### Worked example with crystals of three elements and their Fermi velocity and density of states near the Fermi level

For this exercise we took 16 crystals of three elements and calculated their Fermi velocity and density of states near the Fermi level with r2SCAN, using VASP. The results are in the table. The column with the mean atomic mass was taken from the formulas, not from the calculations.

| crystal | structure | mean Fermi velocity (×10⁵ m/s) | DOS within 0.2 eV of the Fermi level (states/eV per atom) | mean atomic mass (u) |
|---|---|---|---|---|
| HfZnSb | half-Heusler | 3.14 | 1.274 | 122 |
| TiCo2Ir | P4/mmm | 3.24 | 0.947 | 89 |
| FeNi2Sb | Heusler | 4.14 | 0.620 | 74 |
| MgSc2Al | Heusler | 3.58 | 0.612 | 35 |
| Hf2AlC | Imm2 | 3.04 | 0.564 | 99 |
| ZrVN2 | R-3m | 4.26 | 0.488 | 43 |
| VMoN2 | P-3m1 | 4.85 | 0.476 | 44 |
| InPd2Ge | C222 | 6.04 | 0.468 | 100 |
| AlGaNi2 | Heusler | 7.43 | 0.406 | 54 |
| MnNi2Hg | Heusler | 6.25 | 0.366 | 93 |
| Mg2PdPt | Heusler | 8.18 | 0.348 | 88 |
| Ti2CN | R-3m | 6.20 | 0.318 | 30 |
| NaMoO2 | R-3m | 6.45 | 0.263 | 38 |
| Cu2AuSn | Heusler | 11.82 | 0.246 | 111 |
| Zn2GaPt | F-43m | 11.47 | 0.229 | 99 |
| TaNbN2 | P3m1 | 3.28 | 0.227 | 75 |

Of all the crystals, HfZnSb had the highest density of states near the Fermi level (1.274 states/eV per atom), while TaNbN2 had the lowest (0.227 states/eV per atom). The Fermi velocity and the density of states near the Fermi level tended to move in opposite directions. Crystals whose Fermi velocity was higher mostly had a density of states near the Fermi level that was lower. The trend did not hold for every pair. AlGaNi2 had the higher Fermi velocity (7.43 ×10⁵ m/s against 3.28 ×10⁵ m/s), yet its density of states near the Fermi level (0.406 states/eV per atom) was higher than that of TaNbN2 (0.227 states/eV per atom). We compared TiCo2Ir and TaNbN2, which had nearly the same Fermi velocity: 3.24 ×10⁵ m/s and 3.28 ×10⁵ m/s. Their density of states near the Fermi level came out clearly different, at 0.947 states/eV per atom and 0.227 states/eV per atom.